The distance to the site's neighbours and substitution energy shown below for 16 mercury-doped crystals were calculated with PET-OMat-S+D3(BJ), with every run done in UPET 0.3.1.

| crystal | crystal structure | defect | mean distance to neighbours (Å) | substitution energy (eV) |
|---|---|---|---|---|
| Na3AgO | Pm-3m | Hg-doped, cell of 35 atoms | 3.3187 | -0.63 |
| GaIn3Se4 | P3m1 | Hg-doped, cell of 32 atoms | 2.7261 | 0.80 |
| Zn2Sn2SbAs3 | C2 | Hg-doped, cell of 32 atoms | 2.6627 | 0.69 |
| Ga2In2Se3S | P3m1 | Hg-doped, cell of 32 atoms | 2.6457 | 1.19 |
| Ga4TeSe2S | P3m1 | Hg-doped, cell of 32 atoms | 2.6405 | 1.00 |
| Ga2SeS | P-6m2 | Hg-doped, cell of 32 atoms | 2.6260 | 1.51 |
| AlGa2InAs4 | R3m | Hg-doped, cell of 48 atoms | 2.6188 | 1.27 |
| Ga3InSe3S | P3m1 | Hg-doped, cell of 32 atoms | 2.5934 | 1.15 |
| Al2GaInP4 | Pm | Hg-doped, cell of 32 atoms | 2.4964 | 1.28 |
| LaAuO2 | P6_3/mmc | Hg-doped, cell of 32 atoms | 2.4730 | 8.93 |
| AlBP2 | P-4m2 | Hg-doped, cell of 32 atoms | 2.4478 | 1.89 |
| InAlN2 | P3m1 | Hg-doped, cell of 36 atoms | 2.3265 | 5.23 |
| Al3GaO6 | R3 | Hg-doped, cell of 40 atoms | 2.3177 | 6.20 |
| Sc3AlN4 | R-3m | Hg-doped, cell of 32 atoms | 2.3025 | 6.92 |
| ZnCN2 | I-42d | Hg-doped, cell of 48 atoms | 2.2855 | 2.23 |
| ZnO | zinc blende | Hg-doped, cell of 32 atoms | 2.2546 | 2.72 |

Where the substitution energy is higher, the distance to the site's neighbours is usually smaller. The rule does not hold for every pair. Although Hg-doped LaAuO2 has the higher substitution energy (8.93 eV, compared with 2.23 eV for Hg-doped ZnCN2), its distance to the site's neighbours of 2.4730 Å is larger than the 2.2855 Å of Hg-doped ZnCN2.